This table gives calculated values of the band gap and effective electron mass for 11 crystals that contain boron. The calculations used LDA and were carried out in Quantum ESPRESSO. Structural relaxation preceded these calculations and was performed with PBEsol. The mean atomic mass given in the table is not a result of the calculations. It follows directly from the chemical formula.

```
crystal	structure	mean atomic mass (u)	band gap (eV)	electron mass (mₑ)
GaB3P4	P-43m	28.26	0.325	0.23
B3SbP2	I-4m2	36.02	0.437	0.34
Al2InB3N6	P3m1	23.77	0.730	0.96
B2CS	R3m	16.42	0.792	0.35
BP	zinc blende	20.89	1.168	0.31
YBO3	cubic perovskite	29.54	3.100	0.55
GaBN2	P3m1	27.14	3.398	0.40
AlGa2B3N6	P31m	23.57	3.716	0.59
Al2GaB3N6	P31m	20.01	3.890	0.72
AlBN2	Pmc2_1	16.45	3.973	0.70
ScBO3	R-3c	20.75	4.178	1.42
```

- Of all the entries, ScBO3 shows the largest effective electron mass (1.42 mₑ), while GaB3P4 shows the smallest effective electron mass (0.23 mₑ).
- Crystals with a larger band gap generally have a larger effective electron mass as well, although the relation is not strict.
- A counterexample is provided by GaBN2 and Al2InB3N6. With a band gap of 3.398 eV, GaBN2 exceeds the 0.730 eV of Al2InB3N6 in this respect, yet its effective electron mass is smaller: 0.40 mₑ, as opposed to 0.96 mₑ for Al2InB3N6.
- Taken as a group, the 3 crystals that contain phosphorus reach a mean effective electron mass of 0.29 mₑ. The mean for the rest of the table is 0.71 mₑ.

These calculations make no statement about whether the crystals can all be obtained, and certain of them are known only as computed structures.